Calculations with PBEsol in the unnamed plane-wave code supply the mean nearest-neighbour distance and formation energy of the 12 crystals of space group P-3m1 gathered in the following table. Unlike the other columns, the mean atomic mass comes from the formula, not from the calculations.

| crystal | mean atomic mass (u) | mean nearest-neighbour distance (Å) | formation energy (eV/atom) |
|---|---|---|---|
| LaYFe2O6 | 44 | 1.9796 | -2.350 |
| Zr2NbN3 | 53 | 2.2372 | -1.684 |
| HfTaN2 | 97 | 2.2348 | -1.261 |
| Hf2TaC2N | 96 | 2.2501 | -1.248 |
| Zr2SiN3 | 42 | 2.0915 | -1.222 |
| VWN2 | 66 | 2.0894 | -0.859 |
| Al2InN3 | 35 | 2.0964 | -0.722 |
| Ga3Pt2 | 120 | 2.5230 | -0.609 |
| PtTeSe | 134 | 2.6099 | -0.390 |
| CoCu2Pd3Sn6 | 101 | 2.6141 | -0.309 |
| Li13Al5 | 13 | 2.6982 | -0.112 |
| RuMo | 99 | 2.6580 | 0.123 |

- As a rule, the mean nearest-neighbour distance tends to be larger where the formation energy is higher.
- An exception appears with VWN2 and Zr2NbN3. Although VWN2 has the higher formation energy (-0.859 eV/atom against -1.684 eV/atom), its mean nearest-neighbour distance of 2.0894 Å is smaller than the 2.2372 Å of Zr2NbN3.
- Of the crystals listed, Li13Al5 has the largest mean nearest-neighbour distance, 2.6982 Å, and LaYFe2O6 the smallest, 1.9796 Å.

It should be kept in mind that calculations like these say nothing about whether each crystal can be made, and some are known only on paper.